Calculated outward shift of the neighbours and maximum shift of a host atom of point defects in crystals that contain silicon

The following table summarizes the outward shift of the neighbours and maximum shift of a host atom calculated for 8 point defects in crystals that contain silicon, where every calculation used PBEsol in VASP 6.6.1.

```
crystal	crystal structure	defect	mean outward shift of neighbours (Å)	max. shift of a host atom (Å)
Si2GeC	R3m	C vacancy (site 1 of 2), cell of 31 atoms	-0.19	0.70
PdPtSi	Amm2	Pt vacancy (4-fold site), cell of 26 atoms	-0.07	0.37
HfTiSi4	Amm2	Ti-on-Hf antisite, cell of 30 atoms	-0.04	0.06
NaAlSi	P4/nmm	Al-on-Si antisite, cell of 24 atoms	-0.02	0.08
Pt2Si	I4/mmm	Si-on-Pt antisite, cell of 24 atoms	-0.01	0.07
Si2GeN4	I-42d	Ge vacancy, cell of 27 atoms	0.09	0.14
Si3GeSn2	P3m1	Sn-on-Ge antisite, cell of 24 atoms	0.12	0.15
Si5SnC6	P3m1	Sn-on-Si antisite (site 1 of 5), cell of 48 atoms	0.17	0.23
```

Within this table, the outward shift of the neighbours and the maximum shift of a host atom show no clear relation to each other. The maximum shift of a host atom ranges from 0.06 Å for the Ti-on-Hf antisite in HfTiSi4 to 0.70 Å for the C vacancy in Si2GeC.